We calculated the band gaps of 13 crystals of space group P3m1 that contain sulfur with LDA. The calculations used GPAW. The table gives the results. The crystal structures were relaxed with PBEsol beforehand. The mean atomic mass follows directly from the composition. It is not computed.

| crystal | band gap (eV) | mean atomic mass (u) |
|---|---|---|
| ZnPb3Se2S2 | 0.7 | 113.63 |
| Zn3HgTe2S2 | 0.0 | 89.51 |
| Mg7CdTe2S6 | 0.6 | 45.63 |
| Mg4Se3S | 2.5 | 45.77 |
| Cd4HgS5 | 0.3 | 81.05 |
| ZnCd3Se2S2 | 0.5 | 78.08 |
| Zr4Hf2CS5 | 0.0 | 74.52 |
| MgZn2CdS4 | 1.6 | 49.46 |
| Be3CdSeS3 | 2.0 | 39.32 |
| Hg2TeS | 0.0 | 140.21 |
| Zn3HgS4 | 0.7 | 65.62 |
| CdHg7Te2S6 | 0.0 | 122.76 |
| Zn3SeS2 | 1.4 | 56.54 |

In most cases, a higher mean atomic mass goes with a smaller band gap. ZnPb3Se2S2 and Zr4Hf2CS5 go against this trend. The mean atomic mass of ZnPb3Se2S2 is higher (113.63 u against 74.52 u). Yet its band gap is larger: 0.7 eV against 0.0 eV.

Another exception involves Zn3SeS2 and Mg7CdTe2S6. Zn3SeS2 has the higher mean atomic mass, with 56.54 u compared with 45.63 u for Mg7CdTe2S6. Even so, its band gap of 1.4 eV is larger than the 0.6 eV of Mg7CdTe2S6. The mean atomic mass of Mg7CdTe2S6 (45.63 u) is close to that of Mg4Se3S (45.77 u). The band gap, however, is 0.6 eV for Mg7CdTe2S6 and 2.5 eV for Mg4Se3S. For the 5 crystals that contain selenium, the band gap averages 1.4 eV. The remaining crystals average 0.4 eV.